# Results for crystals of space group P2/c: formation energy and band gap

The table below lists the formation energy and band gap of 13 crystals of space group P2/c, calculated with PBEsol in the unnamed plane-wave code.

```
crystal	formation energy (eV/atom)	band gap (eV)
HfTiO4	-3.310	2.87
LaTaO4	-3.298	3.91
ScTaO4	-3.263	4.14
ZnMoO4	-1.847	2.16
AlGaCu2O4	-1.740	1.45
CuWO4	-1.614	0.00
TiSiGe	-0.584	0.00
Ta2Pd5Ir5	-0.345	0.00
CuAuPd	-0.042	0.00
Mg2ZnSn2	-0.011	0.00
InAg2Sn	0.013	0.00
Co8PdRu	0.124	0.00
TaNb2In	0.197	0.00
```

The table shows a tendency for the formation energy to be lower in crystals whose band gap is larger. The trend does not hold for ScTaO4 and HfTiO4. Although the band gap of ScTaO4 is larger, at 4.14 eV compared with 2.87 eV, its formation energy is higher: −3.263 eV/atom against −3.310 eV/atom. With 0.197 eV/atom, the formation energy of TaNb2In is the highest in the table. That of HfTiO4, −3.310 eV/atom, is the lowest.